This data set lists the distance to the site's neighbours and change in volume per atom of 11 point defects in crystals that contain nitrogen. All values were calculated with SevenNet-l3i5 in SevenNet 0.13.0.

```
crystal   crystal structure                      defect  mean distance to neighbours (Å)  change in volume (%)
YSc2N3               I4/mmm  Pb-doped, cell of 30 atoms                           2.4769                  2.36
HfTi2N3               P-3m1  Zr-doped, cell of 24 atoms                           2.2568                  0.21
TaW2CN2                  Cm                       25% P                           2.3606                  7.18
Al2InN3                P3m1   O-doped, cell of 36 atoms                           2.1143                 -0.13
YAlGaN3                  Cm  Si-doped, cell of 36 atoms                           1.7796                 -1.50
MgGeN2               Pna2_1   S-doped, cell of 32 atoms                           2.3374                  4.86
Si3Sn3N8                 Pm   B-doped, cell of 28 atoms                           1.6449                 -2.08
Nb3VC2N2               P3m1                    12.5% Cl                           2.3526                  2.09
Ba3N               P6_3/mcm                    5.56% Ca                           2.2992                 -1.43
Zr3HfN4                C2/m  Se-doped, cell of 32 atoms                           2.5210                  3.82
Ca2AuN                 Cmcm                    12.5% Ti                           1.8812                 -3.30
```

As a rule, though not without exception, a larger distance to the site's neighbours is accompanied by a larger change in volume per atom in this set. Pb-doped YSc2N3 and S-doped MgGeN2 go against this tendency. The distance to the site's neighbours of Pb-doped YSc2N3 is larger (2.4769 Å compared with 2.3374 Å), but its change in volume per atom, at 2.36 %, is smaller than the 4.86 % of S-doped MgGeN2. TaW2CN2 with 25% P (2.3606 Å) and Nb3VC2N2 with 12.5% Cl (2.3526 Å) are almost matched in distance to the site's neighbours, yet their change in volume per atom differs noticeably, at 7.18 % and 2.09 % respectively.